**Worked example: mean nearest-neighbour distance and maximum zone-centre phonon frequency without LO shift of crystals of two elements**

We start from a table of 8 crystals of two elements. The columns give the mean nearest-neighbour distance and maximum zone-centre phonon frequency without LO shift, which were obtained from PBE+U calculations run in VASP. The mean atomic mass is not a result of the calculations. It follows directly from the chemical formula.

| crystal | structure | mean atomic mass (u) | mean nearest-neighbour distance (Å) | max. phonon at Γ, no LO shift (cm⁻¹) |
|---|---|---|---|---|
| ZrS | rock salt | 61.6 | 2.6139 | 237 |
| GdS | rock salt | 94.7 | 2.8039 | 259 |
| LaS | rock salt | 85.5 | 2.9390 | 252 |
| LuS | rock salt | 103.5 | 2.6889 | 275 |
| CdF2 | rutile | 50.1 | 2.2612 | 431 |
| CaF2 | rutile | 26.0 | 2.2720 | 415 |
| ZnF2 | rutile | 34.5 | 2.0317 | 493 |
| MgF2 | rutile | 20.8 | 2.0101 | 493 |

Reading down the mean nearest-neighbour distance column, LaS has the largest value at 2.9390 Å, and MgF2 has the smallest at 2.0101 Å. In most rows, the maximum zone-centre phonon frequency without LO shift is lower when the mean nearest-neighbour distance is larger. This is a tendency rather than a strict rule. A departure from this is found for GdS and ZrS. Although the mean nearest-neighbour distance of GdS is larger (2.8039 Å versus 2.6139 Å), its maximum zone-centre phonon frequency without LO shift is higher (259 cm⁻¹ versus 237 cm⁻¹).